**Calculated volume per atom, bulk modulus and Young's modulus of crystals that contain silver**

The table lists the volume per atom, bulk modulus and Young's modulus of 6 crystals that contain silver, calculated with PBE+D3(BJ) in VASP.

```
crystal           structure  volume per atom (Å³)  bulk modulus (GPa)  Young's modulus (GPa)
MgAgF3     cubic perovskite                  12.2               85.13                 104.03
CoAg2GeO4             P-3m1                  12.8               71.28                  74.91
CuAgS                  Cmcm                  17.5               52.15                  46.98
AgAuS                  Cmcm                  19.7               43.78                  36.99
InAgI4                 P2/m                  34.7               17.49                  22.01
ScAgCl4                P2/m                  24.7               16.90                  15.31
```

The volume per atom is largest for InAgI4 and smallest for MgAgF3, at 34.7 Å³ and 12.2 Å³. In most cases, the crystals with the higher Young's modulus have the smaller volume per atom. Exceptions exist. For InAgI4, the Young's modulus is 22.01 GPa and the volume per atom 34.7 Å³, for ScAgCl4 they are 15.31 GPa and 24.7 Å³, so the Young's modulus of InAgI4 is higher while its volume per atom is larger.